Here we collect the Poisson's ratio and Debye temperature of 10 crystals that contain osmium. The values come from calculations with PBEsol, run in VASP 6.6.1. The formula alone gives the mean atomic mass. No calculation is needed for it.

| crystal | structure | mean atomic mass (u) | Poisson's ratio | elastic Debye temperature (K) |
|---|---|---|---|---|
| OsRe | Pmma | 188.22 | 0.25 | 463 |
| Al4RuOs | C2/m | 66.54 | 0.20 | 575 |
| OsRe7 | P-6m2 | 186.71 | 0.28 | 421 |
| OsP2 | Pnnm | 84.06 | 0.21 | 559 |
| ZrTi2Os3 | P-3m1 | 126.27 | 0.29 | 400 |
| Ti3Ru2Os | P-3m1 | 89.33 | 0.29 | 471 |
| TiOsTe | half-Heusler | 121.90 | 0.34 | 308 |
| Al2NiOs | P4/mmm | 75.72 | 0.26 | 495 |
| LuYMgOs | F-43m | 119.60 | 0.35 | 220 |
| ZnOsO4 | P2/c | 53.27 | 0.33 | 411 |

In most cases, a higher Poisson's ratio comes with a lower Debye temperature. An exception is Ti3Ru2Os. Its Poisson's ratio of 0.29 is higher than the 0.28 of OsRe7. Its Debye temperature of 471 K is higher than the 421 K of OsRe7. LuYMgOs has the highest Poisson's ratio in the table, 0.35. Al4RuOs has the lowest, 0.20.